Bulk modulus and lattice parameter a of crystals of space group P4mm that contain carbon

The data cover 16 crystals of space group P4mm that contain carbon. For each one the table gives the bulk modulus and lattice parameter a. We calculated them with PET-OMat-S, using UPET 0.3.1.

| crystal | bulk modulus (GPa) | a (Å) |
|---|---|---|
| CsY2AsC | 25.8 | 4.787 |
| KIn2SbC | 23.7 | 4.673 |
| CsLu2AsC | 29.2 | 4.640 |
| Y3Ti3Al2C2 | 94.9 | 4.548 |
| KIn2AsC | 28.0 | 4.376 |
| Mn3Cd2Ni3C2 | 131.8 | 3.914 |
| Cd2Fe3Ni3C2 | 169.4 | 3.864 |
| Cd2Fe3Co3C2 | 174.9 | 3.851 |
| V2CdC2 | 89.8 | 3.833 |
| Mg2Fe3Co3C2 | 153.6 | 3.791 |
| Mg2Co3Ni3C2 | 181.3 | 3.789 |
| MgHfOs2C4 | 212.2 | 3.634 |
| TiNb5CN5 | 279.1 | 3.129 |
| Ti3Ta3C4N2 | 284.1 | 3.109 |
| NbCr2RuC2 | 246.7 | 3.096 |
| TaNbW2CN3 | 330.8 | 3.045 |

Sorting by bulk modulus roughly reverses the order by lattice parameter a. Crystals with a higher bulk modulus mostly have a smaller lattice parameter a. Mn3Cd2Ni3C2 is an exception. Its bulk modulus is higher than that of V2CdC2 (131.8 GPa against 89.8 GPa). Yet its lattice parameter a is larger: 3.914 Å against 3.833 Å. This also happens for Cd2Fe3Co3C2 and Mg2Fe3Co3C2. Cd2Fe3Co3C2 has a higher bulk modulus than Mg2Fe3Co3C2 (174.9 GPa vs. 153.6 GPa). Its lattice parameter a is still larger than that of Mg2Fe3Co3C2 (3.851 Å vs. 3.791 Å). 3 crystals in the table contain nitrogen. Their mean bulk modulus is 298.0 GPa, against 120.1 GPa for the rest.